# Single layers: maximum atomic spin moment and band gap

Below are 6 single layers. For each, the maximum atomic spin moment and band gap are given. The values come from r2SCAN+rVV10 calculations in VASP. Before these calculations, the structures were relaxed with PBE+D3(BJ).

| crystal | max. spin moment of an atom (μB) | band gap (eV) |
|---|---|---|
| MnBi2Te4 | 4.341 | 1.01 |
| VCl3 | 1.863 | 0.57 |
| VClO | 1.871 | 0.16 |
| CeTe3 | 0.896 | 0.00 |
| HfVSe4 | 1.459 | 0.00 |
| HfVS4 | 1.197 | 0.00 |

In most cases a larger band gap goes with a larger maximum atomic spin moment. This is a tendency, not a law. Not every pair fits. For VCl3 the band gap is 0.57 eV and the maximum atomic spin moment is 1.863 μB. For VClO they are 0.16 eV and 1.871 μB. The maximum atomic spin moment of VCl3 is smaller, although its band gap is larger.